For 8 crystals of three elements I calculated the minimum direct gaps with rSCAN, running the calculations in GPAW. The results are in the table that follows. The geometries were fixed in advance by a relaxation with PBEsol, and these calculations used them as they were. The mean atomic mass is given by the formula and does not depend on the calculations.

```
crystal   structure  minimum direct gap (eV)  mean atomic mass (u)
Ga6SbAs5         Cm                    0.361                  76.2
KSe3Cl          R3m                    1.146                  62.3
ZnAl2Se4        I-4                    2.877                  62.2
Ga2AsP          R3m                    1.485                  61.3
Hf3TiO8        Pmmm                    2.065                  59.3
GaAlN2        P-4m2                    3.494                  31.2
LiCuO          Cmcm                    1.468                  28.8
Mg3ZnO4        C2/m                    4.493                  25.3
```

Crystals with a higher mean atomic mass mostly have a smaller minimum direct gap. The tendency does not hold for ZnAl2Se4 and LiCuO. The mean atomic mass of ZnAl2Se4 is 62.2 u and that of LiCuO is 28.8 u, but the minimum direct gap of ZnAl2Se4, 2.877 eV, is larger than the 1.468 eV of LiCuO. The largest minimum direct gap in the table belongs to Mg3ZnO4, at 4.493 eV, and the smallest to Ga6SbAs5, at 0.361 eV. In mean atomic mass, KSe3Cl and ZnAl2Se4 are nearly twins (62.3 u and 62.2 u). In minimum direct gap they are not, with 1.146 eV for KSe3Cl and 2.877 eV for ZnAl2Se4.